Minimum direct gap and volume per atom in a set of crystals of space group R3m

The following table contains calculated values: the minimum direct gap and volume per atom of 16 crystals of space group R3m, obtained with PBE in VASP 6.6.1.

```
crystal     minimum direct gap (eV)  volume per atom (Å³)
Zn5Cd2Te6S                     0.23                 29.98
AlGaSbAs                       0.23                 26.70
MgZn3HgSe5                     0.31                 25.62
CuAgCl2                        0.32                 23.22
Ge3PbSe3S                      0.46                 24.33
AlIn6P7                        0.67                 25.59
SiPbC2                         0.69                 14.37
Al3InAs4                       0.77                 24.96
Y3Sc2Al2N7                     0.94                 12.01
AlInCdO4                       1.07                 12.71
VInC2                          1.18                 14.10
Mg4SnTeSe4                     1.31                 23.35
Mg2Cd3S5                       1.61                 24.84
ZrTiSn2O6                      2.29                 13.93
KLiTa2O6                       2.68                 12.91
Si3SnO8                        3.06                 19.81
```

As the minimum direct gap increases, the volume per atom mostly decreases. Compare Si3SnO8 with Y3Sc2Al2N7. The minimum direct gap is larger for Si3SnO8 (3.06 eV, against 0.94 eV), while the volume per atom of Si3SnO8 is larger (19.81 Å³, against 12.01 Å³). The volume per atom is largest for Zn5Cd2Te6S, at 29.98 Å³, and smallest for Y3Sc2Al2N7, at 12.01 Å³.